Crystals that contain aluminium: volume per atom and formation energy

All values in the table below are results of calculations with PBEsol in VASP. They give the volume per atom and formation energy of 13 crystals that contain aluminium.

| crystal | volume per atom (Å³) | formation energy (eV/atom) |
|---|---|---|
| LaAlCu2O4 (C2/m) | 13.665 | -2.0696 |
| YScAl2As4 (I4/mmm) | 20.540 | -0.7269 |
| Al3Ga4As7 (R3m) | 22.789 | -0.3643 |
| Al3GaSb3P (Amm2) | 26.857 | -0.1424 |
| AlIn3N4 (R3m) | 14.207 | -0.3059 |
| AlGaInTe3 (C2/m) | 26.147 | -0.2472 |
| Mg2Sc3AlO8 (R-3m) | 11.296 | -3.2722 |
| Ti3NbAl12 (Im-3m) | 15.455 | -0.3526 |
| Al2Ga2AsN3 (Fmm2) | 13.252 | -0.6462 |
| Al3Pd4Ge (R3) | 14.431 | -0.8154 |
| NbAl6Mo2 (C222) | 15.569 | -0.1410 |
| Al6Ni5Rh (P4/mmm) | 11.985 | -0.7432 |
| Al5InSb2As4 (C222) | 25.781 | -0.2644 |

The highest formation energy in the table belongs to NbAl6Mo2, with -0.1410 eV/atom, and the lowest to Mg2Sc3AlO8, with -3.2722 eV/atom. A higher formation energy goes, as a rule, with a larger volume per atom. A counterexample is provided by AlIn3N4 and YScAl2As4. The formation energy is -0.3059 eV/atom for AlIn3N4 and -0.7269 eV/atom for YScAl2As4, so that of AlIn3N4 is higher. The volume per atom is 14.207 Å³ for AlIn3N4 and 20.540 Å³ for YScAl2As4, so that of AlIn3N4 is smaller. The tendency is also violated by Al2Ga2AsN3 relative to Al3Pd4Ge. With -0.6462 eV/atom, the formation energy of Al2Ga2AsN3 is higher than the -0.8154 eV/atom of Al3Pd4Ge, whereas the volume per atom of Al2Ga2AsN3 is smaller, at 13.252 Å³ against 14.431 Å³. Although the formation energy of Al3GaSb3P (-0.1424 eV/atom) is close to that of NbAl6Mo2 (-0.1410 eV/atom), their volume per atom differs markedly: 26.857 Å³ against 15.569 Å³.